Calculated values of the Young's modulus and Debye temperature are reported here for 15 crystals that contain silver. All calculations used MACE-MPA-0 as implemented in MACE 0.3.16.

\begin{tabular}{lrrr}
\hline
crystal & structure & Young's modulus (GPa) & elastic Debye temperature (K) \\
\hline
CuAgO & Cmme & 12 & 105.5 \\
Ag2PdSn & Pm & 57 & 182.8 \\
Cu2Ag10Sn3Sb & Pm & 44 & 165.7 \\
Al5CoAg & Cm & 84 & 347.6 \\
ZnCuAgSnS4 & I-4 & 54 & 249.1 \\
Cu5Ag & P4/mmm & 111 & 303.9 \\
NiAgPt2 & P4/mmm & 164 & 269.5 \\
InNi2Ag & P-6m2 & 84 & 250.8 \\
Fe3NiAg2Pt6 & C2/m & 198 & 302.4 \\
GaAgHg2Te4 & I-42m & 35 & 145.2 \\
TiCrAgS4 & Imma & 71 & 314.1 \\
Mn2In8CuAg & P422 & 53 & 193.1 \\
Ti2Co3Ag & R-3m & 139 & 363.5 \\
Cu3AgPt & R3m & 135 & 288.0 \\
AlInAg2Te4 & P222\_1 & 34 & 158.6 \\
\hline
\end{tabular}

Crystals with a higher Debye temperature tend to have a higher Young's modulus as well. Al5CoAg and NiAgPt2 run against this tendency. The Debye temperature of Al5CoAg is higher (347.6 K against 269.5 K), yet its Young's modulus is lower (84 GPa against 164 GPa). With Debye temperature values of 303.9 K and 302.4 K, Cu5Ag and Fe3NiAg2Pt6 are close in this respect. Their Young's modulus, however, is 111 GPa and 198 GPa respectively.